None of the numbers below were measured. The band gaps of these 14 crystals of three elements were calculated with HSE06@PBE in GPAW 26.7.0. For the geometry, an earlier relaxation with rev-vdW-DF2 was used. One property here is not a result of the calculations at all: the mean atomic mass follows from the formula alone.

| crystal | mean atomic mass (u) | band gap (eV) |
|---|---|---|
| In2Ge2O5 (P-3m1) | 50.54 | 1.073 |
| CdGe2Cl6 (P-3m1) | 52.26 | 3.534 |
| Tl2ICl (Amm2) | 142.78 | 2.050 |
| PdBrCl (Cc) | 73.92 | 1.963 |
| MgSn2O3 (P4mm) | 51.62 | 1.913 |
| HfSnS4 (P-3m1) | 70.91 | 1.837 |
| WMoS4 (P-6m2) | 68.01 | 1.409 |
| WMoO6 (Pmn2_1) | 46.97 | 2.844 |
| BaSnO2 (Pma2) | 72.01 | 2.609 |
| MgZnI4 (P2/m) | 99.55 | 2.822 |
| MgPbSe2 (R3m) | 97.36 | 1.972 |
| InBiS2 (P3m1) | 96.98 | 1.579 |
| MoTeSe (C2/m) | 100.84 | 1.116 |
| CdPb2I6 (P3m1) | 143.13 | 2.647 |

There is no clear trend linking mean atomic mass and band gap among these crystals.